Effective electron mass, effective hole mass and band gap in crystals of space group P3m1

Calculations with PBEsol in GPAW give the effective electron mass, effective hole mass and band gap shown here. The set holds 9 crystals of space group P3m1. Structure relaxation was done separately, with r2SCAN. Unlike the other values, the mean atomic mass is not computed. It is read off the formula.

| crystal | electron mass (mₑ) | hole mass (mₑ) | mean atomic mass (u) | band gap (eV) |
|---|---|---|---|---|
| YAlO3 | 0.39 | 1.29 | 32.78 | 2.7 |
| InBN2 | 0.18 | 0.38 | 38.41 | 0.9 |
| Si2GePbO8 | 0.64 | 2.72 | 38.67 | 1.4 |
| Zn2BeS3 | 0.21 | 0.42 | 39.33 | 2.7 |
| Zn3BeS4 | 0.20 | 0.48 | 41.67 | 2.5 |
| BeCd2Se3 | 0.10 | 0.26 | 78.46 | 0.8 |
| Zn2TeSe | 0.08 | 0.23 | 84.33 | 0.4 |
| BePb2SeS2 | 0.53 | 0.58 | 94.42 | 0.6 |
| Cd2PbSe3 | 0.20 | 0.90 | 111.49 | 0.8 |

Si2GePbO8 has the largest effective electron mass in the table, at 0.64 mₑ. Zn2TeSe has the smallest effective electron mass, at 0.08 mₑ. Effective electron mass and effective hole mass tend to move together. Where the effective electron mass is larger, the effective hole mass is mostly larger. Not every crystal fits. Zn2BeS3 has a larger effective electron mass than Cd2PbSe3 (0.21 mₑ against 0.20 mₑ), but a smaller effective hole mass (0.42 mₑ against 0.90 mₑ).